Using VASP at the r2SCAN level, we calculated the Poisson's ratios of 9 crystals of three elements. The results are tabulated below. The mean atomic mass is derived from the formula alone and is included for reference.

```
crystal   structure  mean atomic mass (u)  Poisson's ratio
TlAgSe         Pnma                 130.4             0.37
In2CdSe4     spinel                  94.0             0.36
Cd2TeSe      Pmn2_1                 107.8             0.35
MgCd3O4       Pm-3m                  53.2             0.32
In2AsP       Pmn2_1                  83.9             0.28
WSO2         P4/mmm                  62.0             0.28
Ca2CuO3        Immm                  31.9             0.26
SnPb3Se4       Cmmm                 132.0             0.26
SnPb2Se3      P-3m1                 128.3             0.25
```

- TlAgSe tops the table for Poisson's ratio with 0.37, while SnPb2Se3 comes last with 0.25.
- In this table, the mean atomic mass and the Poisson's ratio show no clear relationship.
- The 3 crystals that contain cadmium have a mean Poisson's ratio of 0.34, compared with 0.28 for the rest.
- For TlAgSe, the mean atomic mass is 130.4 u and the Poisson's ratio 0.37. For SnPb2Se3, the figures are 128.3 u and 0.25, so a similar mean atomic mass comes with a clearly different Poisson's ratio.